## Densities of states near the Fermi level of crystals that contain indium

This table gives calculated densities of states near the Fermi level of 9 crystals that contain indium. The calculations were done with r2SCAN in the unnamed code. Structure relaxation had been done beforehand with PBEsol. Mean atomic masses are taken from the formulas, not from the calculations.

```
crystal      structure  mean atomic mass (u)  DOS within 0.2 eV of the Fermi level (states/eV per atom)
In2CdSnO6        P-6m2                  55.7                                                       0.09
In2Co3S2          R-3m                  67.2                                                       0.65
In5As3N2           R3m                  82.7                                                       0.13
In3Ni       Cu3Au type                 100.8                                                       0.47
GaInSb2             Cm                 107.0                                                       0.35
InPd4            P-6m2                 108.1                                                       1.07
In3Ag3AuSb        Pmm2                 123.3                                                       0.32
In2AuSb2          C2/c                 134.0                                                       0.34
InAu4            P-6m2                 180.5                                                       0.27
```

No consistent trend connects the densities of states near the Fermi level to the mean atomic masses in this set. Similar mean atomic mass does not mean similar density of states near the Fermi level: GaInSb2 and InPd4 have mean atomic masses of 107.0 u and 108.1 u, yet densities of states near the Fermi level of 0.35 states/eV per atom and 1.07 states/eV per atom. At 1.07 states/eV per atom, the density of states near the Fermi level of InPd4 is the highest in the table. At 0.09 states/eV per atom, that of In2CdSnO6 is the lowest.